### Band gaps of crystals that contain sulfur

The following table gives calculated band gaps for 10 crystals that contain sulfur. The calculations used LDA and were carried out with VASP. Prior to these calculations, all structures had been relaxed using PBE+D3(BJ). The mean atomic mass is determined by the formula and is therefore independent of the method used.

```
crystal,band gap (eV),mean atomic mass (u)
Al2SeS (P-6m2),1.09,41.25
WS2 (R3m),0.84,82.65
GaInS2 (P-3m1),0.80,62.17
ZrSnS4 (P3m1),0.75,56.36
W2SeS3 (P2/m),0.74,90.47
HfSn3Se3S5 (Cm),0.25,77.65
ZrSnSe2S2 (Pm),0.00,72.00
NbWTeS3 (P3m1),0.00,83.42
VSnS4 (P-3m1),0.00,49.65
MoSnSeS3 (P3m1),0.00,64.97
```

Although their mean atomic mass is almost equal, 82.65 u for WS2 and 83.42 u for NbWTeS3, the band gap differs markedly: 0.84 eV against 0.00 eV. These data do not suggest a clear dependence of the band gap on the mean atomic mass.